**Debye temperature and effective electron mass of crystals that contain indium**

All of the numbers in the following table come from calculations with PBE, run in the unnamed code. They give the Debye temperature and effective electron mass of 9 crystals that contain indium.

| crystal | elastic Debye temperature (K) | electron mass (mₑ) |
|---|---|---|
| Sc2AlInO6 (R3) | 597.84 | 0.49 |
| Y2Sc3In3N8 (Pmm2) | 577.92 | 0.27 |
| Sc3InO6 (R3) | 573.12 | 0.59 |
| ScAlIn2O6 (R3) | 527.24 | 0.30 |
| ScInO3 (R3c) | 503.44 | 0.40 |
| Sc3Ga2InN6 (R3) | 478.22 | 0.20 |
| AlGaIn4N6 (Cm) | 450.24 | 0.06 |
| GaInAsP (I2_12_12_1) | 306.94 | 0.02 |
| In4Br3Cl (Cm) | 113.39 | 0.27 |

- Reading down the column, we find that the effective electron mass is largest for Sc3InO6, at 0.59 mₑ, and smallest for GaInAsP, at 0.02 mₑ.
- There is a clear trend between the Debye temperature and the effective electron mass. On the whole, the crystals with a higher Debye temperature also show a larger effective electron mass.
- The comparison of Y2Sc3In3N8 with ScInO3 goes against the trend. Although Y2Sc3In3N8 has the higher Debye temperature of the two, 577.92 K rather than 503.44 K, its effective electron mass is smaller: 0.27 mₑ against 0.40 mₑ.
- If we separate the crystals that contain gallium from the others, we find a mean effective electron mass of 0.09 mₑ for these 3 and 0.39 mₑ for the remaining ones.
- Two crystals can be alike in one property and quite different in another. Y2Sc3In3N8 and Sc3InO6 have nearly the same Debye temperature, 577.92 K and 573.12 K, but their effective electron mass differs clearly, at 0.27 mₑ and 0.59 mₑ.

Calculations like these cannot tell us whether every one of these crystals can actually be made, and some of them exist only on paper.